## Table of minimum direct gaps for crystals of space group Cmmm that contain oxygen

For 11 crystals of space group Cmmm that contain oxygen, the table reports the minimum direct gaps as calculated with HSEsol in VASP. Before these calculations, a relaxation with r2SCAN fixed the crystal structures. The mean atomic mass listed here derives from the formula and needs no calculation.

| crystal | mean atomic mass (u) | minimum direct gap (eV) |
|---|---|---|
| LaTaO4 | 64 | 4.183 |
| HfSnO4 | 60 | 3.963 |
| ZrHf2SiO8 | 50 | 4.194 |
| WMoO6 | 47 | 1.163 |
| BaCaZr2O6 | 46 | 4.834 |
| GeSnO4 | 43 | 2.795 |
| ScSbO4 | 38 | 3.268 |
| VInO4 | 38 | 1.990 |
| VGaO4 | 31 | 1.693 |
| ScAsO4 | 31 | 2.544 |
| Ca2OF2 | 27 | 4.793 |

No crystal here exceeds BaCaZr2O6 in minimum direct gap (4.834 eV), and none falls below WMoO6 (1.163 eV). The minimum direct gap and the mean atomic mass show no clear relation in this table. The minimum direct gap hardly differs between BaCaZr2O6 and Ca2OF2, at 4.834 eV and 4.793 eV, while the mean atomic mass differs clearly, at 46 u and 27 u.